Calculated values (PBEsol, VASP) of the elastic constant C12, volume per atom, static permittivity and elastic constant C44 are listed for 6 crystals that contain caesium.

| crystal | structure | C12 (GPa) | volume per atom (Å³) | static relative permittivity | C44 (GPa) |
|---|---|---|---|---|---|
| Cs2AgAsCl6 | Fm-3m | 24 | 27.242 | 13.2 | 12 |
| Cs2NaF3 | P-3m1 | 26 | 21.303 | 11.4 | 17 |
| Cs3TaO8 | I-42m | 23 | 18.596 | 9.4 | 8 |
| CsKMgSe2 | P-4m2 | 22 | 33.514 | 8.7 | 7 |
| CsKS | half-Heusler | 11 | 38.677 | 7.2 | 4 |
| Cs2PdCl6 | Fm-3m | 8 | 29.220 | 5.8 | 8 |

Volume per atom and elastic constant C44 mostly run opposite: a larger volume per atom usually means a lower elastic constant C44. Cs2AgAsCl6 and Cs3TaO8 go against this. Cs2AgAsCl6 has the larger volume per atom (27.242 Å³ against 18.596 Å³), yet its elastic constant C44 is higher: 12 GPa against 8 GPa. Volume per atom: maximum 38.677 Å³ (CsKS), minimum 18.596 Å³ (Cs3TaO8).